Table of density of states near the Fermi level, mean nearest-neighbour distance and density for crystals of two elements

This table holds calculated density of states near the Fermi level, mean nearest-neighbour distance and density for 10 crystals of two elements. The method is WC, and the program is GPAW 26.7.0. Mean atomic mass comes straight from the formula, not from the calculations.

| crystal | DOS within 0.2 eV of the Fermi level (states/eV per atom) | mean nearest-neighbour distance (Å) | density (g/cm³) | mean atomic mass (u) |
|---|---|---|---|---|
| TaSn (zinc blende) | 1.14 | 2.7008 | 8.2 | 150 |
| YAl2 (cubic Laves) | 0.59 | 2.9209 | 4.0 | 48 |
| LuAu (CsCl type) | 0.48 | 3.0158 | 14.6 | 186 |
| AuBi (NiAs type) | 0.39 | 2.8866 | 13.4 | 203 |
| MgPd (R-3m) | 0.37 | 2.7010 | 6.7 | 65 |
| AlCu (R-3m) | 0.33 | 2.5865 | 5.6 | 45 |
| BP (NiAs type) | 0.27 | 2.1689 | 3.4 | 21 |
| Al2Cu (P-3m1) | 0.23 | 2.5510 | 4.5 | 39 |
| Si3Pb (R3m) | 0.12 | 2.4268 | 5.0 | 73 |
| InBi (zinc blende) | 0.09 | 2.9021 | 7.1 | 162 |

Crystals with a higher density mostly have a higher mean atomic mass too. TaSn and InBi go against this. TaSn has the higher density, 8.2 g/cm³ to 7.1 g/cm³, while its mean atomic mass of 150 u is lower than the 162 u of InBi. The atoms of InBi are heavier, yet InBi is the less dense of the two. The reason is volume: each atom takes up 37.63 Å³ in InBi, against 30.33 Å³ in TaSn. Density is mean atomic mass over volume per atom, so the extra room outweighs the extra mass. The density ranges from 3.4 g/cm³ for BP up to 14.6 g/cm³ for LuAu.